This table covers 9 crystals of four elements. It shows effective hole mass and minimum direct gap. Each value is an optB86b-vdW result from VASP 6.6.1.

```
crystal               hole mass (mₑ)  minimum direct gap (eV)
BeCdSeS (P3m1)                   0.4                    0.939
ZrPtSe2S2 (Pm)                   0.6                    0.605
Mg2Hg3SeS4 (R3m)                 0.2                    0.332
MgSiAsP (I2_12_12_1)             0.3                    1.242
AlBSbP (P3m1)                    0.3                    1.132
Al6SbAs3P2 (P3m1)                0.3                    0.491
Ga4TeSeS2 (P3m1)                 0.3                    0.311
GaBSbAs (R3m)                    0.1                    0.741
LiAuH2S2 (Pm)                    0.4                    0.735
```

- MgSiAsP has the largest minimum direct gap in the table, at 1.242 eV. Ga4TeSeS2 has the smallest minimum direct gap, at 0.311 eV.
- In this table, effective hole mass and minimum direct gap show no clear relation.
- Group the crystals by whether they contain phosphorus. There are 3 that do, with a mean minimum direct gap of 0.955 eV. The others have a mean of 0.611 eV.